# Calculated Young's modulus and transverse speed of sound of crystals that contain niobium

Using VASP 6.6.1 with PBE, the Young's modulus and transverse speed of sound were calculated for 16 crystals that contain niobium, and the results are collected below.

```
crystal     structure  Young's modulus (GPa)  transverse speed of sound (km/s)
TiNbAlC         P-6m2                  278.3                               4.7
NbO2           rutile                  260.9                               4.1
TaNbB2         P4/mmm                  397.3                               4.0
Ta2NbCN2         Amm2                  421.7                               3.8
RbNbN2           R-3m                  200.7                               3.8
NbVSi2           Pmmm                  199.7                               3.7
Y2TaNbO8           C2                  165.4                               3.1
NbW2Mo3          Cmm2                  304.0                               3.0
NbCuO3           R-3c                  144.8                               2.9
NaLiNb2O6          R3                   91.5                               2.9
TiNbMo2       Heusler                  117.3                               2.2
TaNbAg2O6          R3                   98.2                               2.1
TaNbSi           P3m1                  107.1                               2.0
NbNi3      Cu3Au type                   93.2                               1.9
NbInPb2O6        Amm2                   64.0                               1.7
KNbAg2S4        I-42m                   18.8                               1.3
```

The table shows a tendency for Young's modulus and transverse speed of sound to increase together: where the Young's modulus is higher, the transverse speed of sound is mostly higher. The tendency does not hold for Ta2NbCN2 and TiNbAlC. Although Ta2NbCN2 has a higher Young's modulus (421.7 GPa, against 278.3 GPa for TiNbAlC), its transverse speed of sound of 3.8 km/s is lower than the 4.7 km/s of TiNbAlC. Of all entries, the Young's modulus is highest for Ta2NbCN2, at 421.7 GPa, and lowest for KNbAg2S4, at 18.8 GPa.